## Computed ionisation energy, band gap and electron affinity of selected films with (110) faces that contain arsenic

For 10 films with (110) faces that contain arsenic, the table reports the ionisation energy, band gap and electron affinity, computed at the PBE level in VASP 6.6.1.

| crystal | crystal structure | film | ionisation energy (eV) | band gap (eV) | electron affinity (eV) |
|---|---|---|---|---|---|
| Tl2AsP(110) | – | 9 Å, P at the surface | 4.904 | 0.34 | 4.56 |
| Ga5Sb3As2(110) | – | 11 Å, As at the surface | 4.621 | 0.34 | 4.28 |
| Ga5Sb2As3(110) | – | 10 Å, Sb at the surface | 4.452 | 0.35 | 4.10 |
| Ga3Sb2As(110) | – | 13 Å, As at the surface | 4.579 | 0.39 | 4.18 |
| BAs(110) | zinc blende | 8.5 Å | 5.187 | 0.46 | 4.73 |
| Al3SbAs2(110) | – | 12 Å, Sb at the surface | 4.747 | 0.52 | 4.22 |
| In2SbAs(110) | – | 9 Å, As at the surface | 4.719 | 0.56 | 4.16 |
| Na2LiGaAs2(110) | Cmce | 13.9 Å | 4.125 | 0.71 | 3.42 |
| InAs(110) | zinc blende | 8.8 Å | 4.907 | 0.78 | 4.13 |
| Al3As2P(110) | – | 12 Å, P at the surface | 5.385 | 1.04 | 4.34 |

Within the table, the ionisation energy is highest for Al3As2P(110), at 5.385 eV, and lowest for Na2LiGaAs2(110), at 4.125 eV. Across the table, the electron affinity mostly rises with the ionisation energy, though not in every case. The tendency does not hold for InAs(110) and Ga5Sb3As2(110). Although the ionisation energy of InAs(110) is higher (4.907 eV compared with 4.621 eV), its electron affinity, 4.13 eV, is smaller than that of Ga5Sb3As2(110), 4.28 eV.